## Calculated density of states near the Fermi level and surface energy for films with (111) faces

Listed below are the density of states near the Fermi level and surface energy of 7 films with (111) faces. The values were calculated with Quantum ESPRESSO at the PBEsol level.

| crystal | crystal structure | film | DOS within 0.2 eV of the Fermi level (states/eV per atom) | surface energy (J/m²) |
|---|---|---|---|---|
| W(111) | bcc | 7.3 Å | 0.915 | 4.06 |
| Cr(111) | bcc | 7.3 Å | 0.947 | 3.94 |
| Ta(111) | bcc | 8.5 Å | 1.247 | 2.98 |
| HfIr3(111) | Cu3Au type | 4.5 Å | 0.797 | 2.69 |
| Pt(111) | fcc | 18.1 Å | 1.884 | 1.83 |
| Al3Rh(111) | Cu3Au type | 4.4 Å | 0.358 | 1.02 |
| La(111) | fcc | 11.8 Å | 1.725 | 0.82 |

The densities of states near the Fermi level are not ordered in any evident manner by the surface energies. The upper end of the surface energy range is occupied by W(111) (4.06 J/m²) and the lower end by La(111) (0.82 J/m²).